For 11 films that contain arsenic we calculated band gap and electron affinity with LDA, using CP2K, and collected the results in the table. The geometries were taken from an earlier relaxation with PBE.

| crystal | crystal structure | film | band gap (eV) | electron affinity (eV) |
|---|---|---|---|---|
| YZnAsO(100) | P4/nmm | 4.0 Å | 0.9 | 3.52 |
| Al5AsP4(11-20) | R3m | 5.9 Å | 0.3 | 5.29 |
| Ga5As3P2(11-20) | R3m | 4.0 Å | 1.6 | 3.85 |
| GaAs(110) | zinc blende | 10.2 Å | 0.7 | 4.24 |
| GaAlAs2(100) | C2 | 8.1 Å | 1.1 | 4.14 |
| Al2Ga3Sb3As2(11-20) | R3m | 8.5 Å | 0.8 | 4.11 |
| GaInAs2(010) | Cm | 8.4 Å | 0.8 | 4.17 |
| Bi4AsTe4I(010) | C2/m | 8.7 Å | 0.3 | 4.83 |
| Al4GaAsP4(010) | Cm | 3.9 Å | 2.1 | 3.93 |
| AlTlAsP(010) | Pm | 18.7 Å | 0.5 | 4.65 |
| Ga6As5P(010) | Cm | 6.1 Å | 0.3 | 4.83 |

A mean band gap of 1.1 eV holds for the 7 crystals that contain gallium, compared with 0.5 eV for the others. There is a tendency for the band gap to be smaller in crystals whose electron affinity is larger. The tendency does not hold for Al4GaAsP4(010) and YZnAsO(100). The electron affinity of Al4GaAsP4(010) is larger, at 3.93 eV against 3.52 eV, but its band gap is larger: 2.1 eV against 0.9 eV.